## Calculated mean nearest-neighbour distance and density of states near the Fermi level for crystals that contain carbon

The table below lists the mean nearest-neighbour distance and density of states near the Fermi level of 12 crystals that contain carbon, all calculated with PBE in VASP 6.6.1.

| crystal | structure | mean nearest-neighbour distance (Å) | DOS within 0.2 eV of the Fermi level (states/eV per atom) |
|---|---|---|---|
| NbC | P6_3mc | 2.1242 | 0.61 |
| Sc2Cu3Ru3C2 | P4mm | 2.1415 | 0.42 |
| NbW2MoC4 | Pmm2 | 2.1957 | 0.37 |
| WC2 | P6_222 | 2.1638 | 0.32 |
| Ge2SnC2 | R3m | 2.1403 | 0.29 |
| CaIn2C2 | P2/m | 2.2888 | 0.29 |
| Li4Tl2CS | R-3m | 2.5019 | 0.28 |
| CrWCN | R3m | 2.0365 | 0.26 |
| Hf3SiCN3 | P4mm | 2.1595 | 0.25 |
| Na6CS | P-6m2 | 2.6703 | 0.24 |
| Hf5C2N3 | C2/m | 2.2769 | 0.23 |
| Si2C | C2/m | 1.8185 | 0.19 |

No consistent trend links the density of states near the Fermi level to the mean nearest-neighbour distance in these data.